## Films with (100) faces: mean nearest-neighbour distance, band gap, surface energy and electron affinity

For 14 films with (100) faces, the table gives mean nearest-neighbour distance, band gap, surface energy and electron affinity as calculated with PBEsol in the unnamed code.

```
crystal	crystal structure	film	mean nearest-neighbour distance (Å)	band gap (eV)	surface energy (J/m²)	electron affinity (eV)
MgSb2O6(100)	P4_2/mnm	7.0 Å	1.9545	1.854	1.3	6.33
TiO2(100)	P4_2/mnm	9.2 Å	1.8428	2.447	0.8	5.25
ZrSe2(100)	P2_1/c	12.8 Å	2.5955	0.316	0.5	5.22
Ag2SnSeS2(100)	Cmc2_1	18.3 Å	2.4366	0.523	0.2	4.72
ZnO(100)	P4_2/mnm	8.3 Å	1.8862	1.107	0.7	4.52
In2BAs3(100)	Imm2	9.8 Å	2.2516	0.691	0.4	4.16
Ga3In2As5(100)	I-4m2	8.2 Å	2.4816	0.864	0.6	4.00
SrS3(100)	Aea2	13.5 Å	2.2938	0.951	0.3	3.49
LaTaO4(100)	I-4m2	10.0 Å	2.0029	2.329	0.6	3.22
Sc5AlN6(100)	C2/m	6.6 Å	2.1248	0.362	1.2	2.94
Ba2CdAs2(100)	Cmc2_1	9.1 Å	2.8509	0.541	0.8	2.93
ZrO2(100)	P4_2/nmc	9.0 Å	2.0530	3.022	1.5	2.12
LaScO3(100)	Pnma	11.5 Å	2.1108	3.605	1.1	2.03
CsRbO2(100)	Imm2	6.3 Å	2.1546	0.677	0.4	1.27
```

In most cases, the crystals with the larger band gap have the smaller mean nearest-neighbour distance. Compare Ga3In2As5(100) with Sc5AlN6(100): band gap 0.864 eV against 0.362 eV, mean nearest-neighbour distance 2.4816 Å against 2.1248 Å. The band gap of Ga3In2As5(100) is larger, and still its mean nearest-neighbour distance is larger. One more counterexample is given by LaScO3(100) and ZnO(100). The band gap of LaScO3(100), 3.605 eV, is larger than the 1.107 eV of ZnO(100), yet the mean nearest-neighbour distance of LaScO3(100), 2.1108 Å, is larger than the 1.8862 Å of ZnO(100). The largest band gap in the table belongs to LaScO3(100), 3.605 eV, the smallest to ZrSe2(100), 0.316 eV. The mean band gap is 2.149 eV among the 7 crystals that contain oxygen and 0.607 eV among the rest.